Computed minimum direct gaps of crystals that contain silicon

The values below were calculated, not measured. They cover minimum direct gaps for 6 crystals that contain silicon and were obtained with r2SCAN+SOC in VASP 6.6.1. These calculations used structures relaxed previously with PBEsol. The mean atomic mass was not calculated but followed from the formula.

| crystal | structure | mean atomic mass (u) | minimum direct gap (eV) |
|---|---|---|---|
| SiGe5 | P3m1 | 65 | 0.597 |
| Si2Sn | I-4m2 | 58 | 0.361 |
| Si5GeN8 | F-43m | 23 | 4.106 |
| SiC | zinc blende | 20 | 5.052 |
| SiO2 | I4_1/amd | 20 | 7.717 |
| SiO2 | I-42d | 20 | 6.428 |

Where the minimum direct gap was larger, the mean atomic mass was mostly lower. SiGe5 and Si2Sn did not fit the tendency. SiGe5 had the larger minimum direct gap, 0.597 eV against 0.361 eV, and still the higher mean atomic mass, 65 u against 58 u.